### Calculated density and effective electron mass across crystals of space group R-3m

We run VASP with PBEsol on 13 crystals of space group R-3m and report their calculated density and effective electron mass in the table.

```
crystal     density (g/cm³)  electron mass (mₑ)
LiCrO2                4.348                1.15
Zr2Hf3O10             9.115                0.91
Si3Ge2                3.625                0.27
KInS2                 3.848                0.21
Li4ZnP2               2.082                0.56
Mg3ZnSe4              4.772                0.26
ScAl3Cd2O8            5.125                0.31
Sr3Mn2O8              4.738                1.61
Cu3AgO2               6.643                0.79
Rb2KAu3Sb2            6.858                0.29
Cs2LiGaCl6            3.564                0.76
Na7AgO4               2.281                0.46
SrPb2P2O8             6.702                0.60
```

The density ranges from 2.082 g/cm³ for Li4ZnP2 to 9.115 g/cm³ for Zr2Hf3O10. Across the table, the effective electron mass gives no clear guide to the density. For the 3 crystals that contain lithium, the mean density is 3.331 g/cm³, while the remaining crystals average 5.371 g/cm³.